Calculated with PBE in FLEUR, the density of states near the Fermi level and maximum atomic spin moment of 9 crystals of three elements are collected in the table below. Before these calculations, all structures were relaxed with PBEsol.

```
crystal    structure  DOS within 0.2 eV of the Fermi level (states/eV per atom)  max. spin moment of an atom (μB)
Mn2PtMo        F-43m                                                        1.1                              3.15
MnGa2Ru       P4/mmm                                                        0.5                              2.52
FeCoNi2      Heusler                                                        1.7                              2.73
Fe3Co2Pt      P4/mmm                                                        0.7                              2.80
ScVHg           I4mm                                                        0.9                              0.65
ZnCoO2          R-3m                                                        0.6                              2.53
Mn3Zn4W       P4/mmm                                                        0.5                              3.08
Fe2TeO          R-3m                                                        0.8                              2.88
Fe2Ni3Pt3       P4mm                                                        0.9                              3.04
```

Maximum atomic spin moment ranges from 0.65 μB for ScVHg to 3.15 μB for Mn2PtMo. Across the table, knowing the maximum atomic spin moment of a crystal says little about its density of states near the Fermi level.